This table gives calculated values of the electron affinity, ionisation energy and minimum direct gap for 7 sheets that contain molybdenum, with every calculation done in VASP at the r2SCAN+D3(BJ) level.

| crystal | form | electron affinity (eV) | ionisation energy (eV) | minimum direct gap (eV) |
|---|---|---|---|---|
| MoSe2 | 5 layers | 4.114 | 5.18 | 1.51 |
| WMoSe4 | 2 layers | 3.877 | 5.26 | 1.52 |
| Mo5Te2Se8 | 2 layers | 3.920 | 5.17 | 1.42 |
| WMo2Se6 | single layer | 3.883 | 5.47 | 1.59 |
| MoTe4Br | 2 layers | 3.965 | 5.13 | 1.17 |
| WMo3S8 | single layer | 4.260 | 6.07 | 1.83 |
| WMoTe4 | single layer | 3.773 | 4.94 | 1.17 |

If the table is split into the 3 crystals that contain tellurium and the others, the mean minimum direct gap is 1.25 eV for the first group and 1.61 eV for the second. In most cases, the crystals with a larger minimum direct gap are also the ones whose ionisation energy is higher, so the two properties tend to rise together.